We calculated the band gap, mean nearest-neighbour distance and surface energy of 11 films that contain arsenic with PBEsol, using VASP, and the results are listed below.

```
crystal,crystal structure,film,band gap (eV),mean nearest-neighbour distance (Å),surface energy (J/m²)
Cr2AlAs(100),P2_1,14.0 Å,0.0,2.372,1.723
B5SbAs4(11-20),R3m,3.4 Å,1.0,1.996,1.128
Al5As3P2(100),I-4m2,5.9 Å,0.2,2.392,0.930
Mo2As2O(0001),R-3m,6.3 Å,0.0,2.093,0.894
EuZn2AsP(11-20),P3m1,6.1 Å,0.0,2.502,0.854
BaNi2As2(001),C2/m,3.9 Å,0.0,2.430,0.772
NaSrAs(10-10),P-62m,13.5 Å,0.5,2.995,0.720
SnAs(110),rock salt,6.1 Å,0.0,2.810,0.717
AlInAsP(010),Pm,18.4 Å,0.9,2.437,0.690
GaIn4AsP4(010),Cm,8.2 Å,1.2,2.464,0.652
Al3Ga2Sb4As(11-20),R3m,6.4 Å,0.0,2.596,0.630
```

- The surface energy ranges from 0.630 J/m² for Al3Ga2Sb4As(11-20) up to 1.723 J/m² for Cr2AlAs(100).
- On the whole, a larger mean nearest-neighbour distance goes with a lower surface energy in this table. Expect some exceptions.
- Not every pair follows this. For NaSrAs(10-10) the mean nearest-neighbour distance is 2.995 Å and the surface energy is 0.720 J/m². For GaIn4AsP4(010) they are 2.464 Å and 0.652 J/m². So the larger mean nearest-neighbour distance here comes with the higher surface energy.